Data for films with (110) faces that contain platinum: density of states near the Fermi level and surface energy

In the table below, 9 films with (110) faces that contain platinum are listed together with their density of states near the Fermi level and surface energy, which were calculated with PBEsol using the unnamed code.

```
crystal           crystal structure    film  DOS within 0.2 eV of the Fermi level (states/eV per atom)  surface energy (J/m²)
LaPt2Si2(110)                P4/nmm   4.3 Å                                                      0.717                   1.47
Al5Co4Pt(110)                P4/mmm   5.9 Å                                                      0.751                   2.30
Mg2TaPt3(110)                P4/mmm   8.1 Å                                                      0.586                   1.99
MnCoNiPt(110)                  Pmm2   4.3 Å                                                      1.301                   2.08
GaPt(110)                     P2_13  10.4 Å                                                      0.369                   1.43
Zn2NiPt(110)                   Pmmm   6.4 Å                                                      0.508                   1.63
Al5Ni2PtRu2(110)             P4/mmm   6.4 Å                                                      0.515                   1.90
Pt(110)                         fcc  20.8 Å                                                      1.784                   2.32
CoNiPtRu(110)                  P4mm   3.7 Å                                                      1.492                   2.69
```

In this set, the density of states near the Fermi level is highest for Pt(110) and lowest for GaPt(110), with values of 1.784 states/eV per atom and 0.369 states/eV per atom. A higher surface energy tends to go with a higher density of states near the Fermi level in this table. Al5Ni2PtRu2(110) and LaPt2Si2(110) run against this tendency. Although Al5Ni2PtRu2(110) has the higher surface energy (1.90 J/m², compared with 1.47 J/m² for LaPt2Si2(110)), its density of states near the Fermi level of 0.515 states/eV per atom is lower than the 0.717 states/eV per atom of LaPt2Si2(110).